The workflow computed band gaps for 16 crystals of two elements. It used SCAN as the method and VASP as the program. The results are collected in the following table. The crystal structures were relaxed beforehand with PBE+D3(BJ). The column for mean atomic mass does not come from the calculations. It is derived from the formula of each crystal.

```
crystal  structure  mean atomic mass (u)  band gap (eV)
BiSe2     P6_3/mmc                   122          0.000
TaS2      P6_3/mmc                    82          0.000
PtTe          R-3m                   161          0.000
WS3         P4/nmm                    70          0.000
P5Br2         R-3m                    45          0.000
Ta2S5         C2/m                    75          0.000
NbS2      P6_3/mmc                    52          0.000
WS3        P-42_1m                    70          0.767
InSe          C2/m                    97          0.832
MoSe2     P6_3/mmc                    85          0.846
MoS2      P6_3/mmc                    53          0.879
WS3         P4/ncc                    70          1.022
SnS2        P6_3mc                    61          1.333
AuI       P4_2/ncm                   162          1.377
SnO         Cmc2_1                    67          1.449
SbBr3         C2/m                    90          2.377
```

Knowing the band gap of a crystal in this table says little about its mean atomic mass.